Computed elastic constant C44 and bulk modulus across crystals that contain niobium

This table gives the elastic constant C44 and bulk modulus of 16 crystals that contain niobium as calculated with MACE-MPA-0 in MACE 0.3.16.

| crystal | C44 (GPa) | bulk modulus (GPa) |
|---|---|---|
| Nb2AlCo (F-43m) | 6.3 | 158.18 |
| RbLiNb2O6 (R3) | 6.6 | 43.44 |
| Nb3W (P4/mmm) | 7.3 | 205.50 |
| Ta3Nb3C2S4 (P-3m1) | 16.8 | 173.91 |
| Nb5Mo3 (P4/mmm) | 22.1 | 216.99 |
| NbGaO4 (I-4m2) | 41.5 | 165.11 |
| NbWSiC (R3m) | 56.1 | 169.50 |
| NbSi3C4 (P-4m2) | 56.6 | 179.44 |
| NbMo7 (Im-3m) | 80.0 | 297.28 |
| TaNbC (P3m1) | 80.1 | 259.33 |
| Li2NbOsO6 (R-3) | 81.0 | 129.43 |
| Hf3NbN4 (P4/mmm) | 87.2 | 285.94 |
| Nb5CN4 (P-6m2) | 99.8 | 360.45 |
| Zr2Nb4C3N3 (P3m1) | 133.7 | 297.35 |
| NbCrMo2N4 (P-3m1) | 152.4 | 385.11 |
| Ti2NbN3 (P-3m1) | 197.1 | 270.54 |

In most pairs of crystals, the one with the higher elastic constant C44 also has the higher bulk modulus. The elastic constant C44 of Li2NbOsO6 is higher than that of Nb3W, 81.0 GPa compared with 7.3 GPa, and still its bulk modulus is lower: 129.43 GPa for Li2NbOsO6, 205.50 GPa for Nb3W.